## Gold-doped crystals compared by change in volume per atom and substitution energy

Here we collect calculated values of the change in volume per atom and substitution energy for 16 gold-doped crystals. Every value comes from PBEsol calculations run in GPAW 26.7.0.

| crystal | crystal structure | defect | change in volume (%) | substitution energy (eV) |
|---|---|---|---|---|
| Ge2Sn4Te3Se3 | Pm | Au-doped, cell of 24 atoms | -1.78 | 0.48 |
| TiAl4Cu | I4/mmm | Au-doped, cell of 24 atoms | 1.65 | -0.66 |
| Cs2PtC2 | P-3m1 | Au-doped, cell of 30 atoms | 0.95 | 1.09 |
| Al2CoO4 | spinel | Au-doped, cell of 28 atoms | 3.25 | 3.18 |
| Sn4Pb2Te3Se3 | P2/m | Au-doped, cell of 24 atoms | -2.36 | 1.18 |
| Zr2Rh | I4/mcm | Au-doped, cell of 24 atoms | 0.81 | 0.38 |
| Al3NiCu | P-3m1 | Au-doped, cell of 30 atoms | 1.79 | -0.23 |
| InCuSe2 | I-42d | Au-doped, cell of 32 atoms | 1.49 | 0.65 |
| AlRu | P4/mmm | Au-doped, +3% biaxial strain in the (001) plane, cell of 32 atoms | 0.69 | -0.40 |
| AlAg | R-3m | Au-doped, cell of 32 atoms | 0.13 | -0.53 |
| Li | R-3m | Au-doped, cell of 48 atoms | -2.85 | -1.36 |
| SnPb3Te4 | P4/mmm | Au-doped, cell of 32 atoms | -2.11 | 1.50 |
| Al5Cu | P-3m1 | Au-doped, cell of 24 atoms | 1.59 | -0.46 |
| LiGa2Pd | Heusler | Au-doped, cell of 32 atoms | 1.21 | 0.73 |
| Cu | fcc | Au-doped, cell of 27 atoms | 2.24 | 0.01 |
| Cu2ZnSnS4 | I-4 | Au-doped, cell of 32 atoms | 0.84 | 1.87 |

- The substitution energy ranges from -1.36 eV for Au-doped Li up to 3.18 eV for Au-doped Al2CoO4.
- We find no clear pattern linking the substitution energy to the change in volume per atom in this set.
- The 4 crystals that contain tin have a mean substitution energy of 1.26 eV, the others a mean of 0.20 eV.